### Results for films that contain arsenic: minimum direct gap and electron affinity

This table holds calculated minimum direct gap and electron affinity for 7 films that contain arsenic. The calculations used PBE and were run in VASP. Before these calculations, all structures had been relaxed with PBEsol.

| crystal | crystal structure | film | minimum direct gap (eV) | electron affinity (eV) |
|---|---|---|---|---|
| CdGeAsP(11-20) | R3m | 8.1 Å | 0.380 | 4.58 |
| Al2BAs3(11-20) | P3m1 | 7.6 Å | 0.884 | 4.36 |
| In3SbAs2(100) | I-4m2 | 8.9 Å | 0.690 | 3.97 |
| Ga3Sb2As(11-20) | P3m1 | 8.5 Å | 0.924 | 3.95 |
| Ga5Sb3As2(11-20) | R3m | 8.4 Å | 0.998 | 3.93 |
| AlInSbAs(11-20) | R3m | 4.3 Å | 1.640 | 3.65 |
| AlIn2As3(11-20) | P3m1 | 4.2 Å | 1.803 | 3.59 |

Crystals with a larger electron affinity mostly have a smaller minimum direct gap. Compare Al2BAs3(11-20) with In3SbAs2(100). The electron affinity is 4.36 eV for Al2BAs3(11-20) and 3.97 eV for In3SbAs2(100). The minimum direct gap is 0.884 eV for Al2BAs3(11-20) and 0.690 eV for In3SbAs2(100), so Al2BAs3(11-20) has the larger minimum direct gap despite its larger electron affinity. AlIn2As3(11-20) and CdGeAsP(11-20) mark the two ends of the minimum direct gap range. The value is 1.803 eV for AlIn2As3(11-20) and 0.380 eV for CdGeAsP(11-20).